Table: maximum shift of a host atom, gap between filled and empty levels and outward shift of the neighbours of boron vacancies in crystals that contain nitrogen

Here you find 6 boron vacancies in crystals that contain nitrogen, each with its maximum shift of a host atom, gap between filled and empty levels and outward shift of the neighbours. These numbers come from r2SCAN calculations run in VASP 6.6.1.

<table>
<tr><th>crystal</th><th>crystal structure</th><th>defect</th><th>max. shift of a host atom (Å)</th><th>gap between filled and empty levels (eV)</th><th>mean outward shift of neighbours (Å)</th></tr>
<tr><td>Na3BN2</td><td>P2_1/c</td><td>B vacancy, cell of 23 atoms</td><td>1.687</td><td>0.173</td><td>-0.774</td></tr>
<tr><td>AlBN2</td><td>P3m1</td><td>B vacancy, cell of 35 atoms</td><td>0.373</td><td>0.493</td><td>0.041</td></tr>
<tr><td>B2PN</td><td>P3m1</td><td>B vacancy (3-fold site), cell of 35 atoms</td><td>0.381</td><td>0.000</td><td>0.379</td></tr>
<tr><td>B6PN5</td><td>R3</td><td>B vacancy (site 4 of 4), cell of 47 atoms</td><td>0.318</td><td>0.073</td><td>0.294</td></tr>
<tr><td>AlGaB4N6</td><td>Pm</td><td>B vacancy (site 3 of 4), cell of 23 atoms</td><td>0.270</td><td>0.000</td><td>0.167</td></tr>
<tr><td>BN</td><td>–</td><td>B vacancy, sheet, cell of 31 atoms</td><td>0.070</td><td>0.108</td><td>0.070</td></tr>
</table>

In most cases, the crystal with the larger outward shift of the neighbours has the smaller gap between filled and empty levels. This does not hold for the B vacancy in AlBN2 and the B vacancy in Na3BN2. The outward shift of the neighbours of the B vacancy in AlBN2 is larger (0.041 Å against -0.774 Å), but its gap between filled and empty levels of 0.493 eV is larger than the 0.173 eV of the B vacancy in Na3BN2.